The values in the table were not taken from experiment but calculated with N12 in VASP 6.6.1: they gave the formation energy and lattice parameter a of 8 crystals of space group R3.

| crystal | formation energy (eV/atom) | a (Å) |
|---|---|---|
| Co3PdSi3Ge | -0.662 | 6.40 |
| Co3IrSi3Ge | -0.748 | 6.40 |
| ZrTiZn2O6 | -2.442 | 5.17 |
| TiZn2GeO6 | -1.961 | 5.03 |
| HfTiZn2O6 | -2.484 | 5.15 |
| Co3NiSi3Ge | -0.729 | 6.30 |
| TiZn2PbO6 | -1.675 | 5.25 |
| TiZn2SnO6 | -1.949 | 5.17 |

The series TiZn2GeO6 5.03 Å, TiZn2SnO6 5.17 Å, TiZn2PbO6 5.25 Å replaced a single element by the next one down its group, and each replacement raised the lattice parameter a. On the whole, the lattice parameter a was larger where the formation energy was higher. This did not hold for TiZn2GeO6 and ZrTiZn2O6. Although the formation energy was higher for TiZn2GeO6 (-1.961 eV/atom) than for ZrTiZn2O6 (-2.442 eV/atom), the lattice parameter a of TiZn2GeO6 (5.03 Å) was smaller than that of ZrTiZn2O6 (5.17 Å).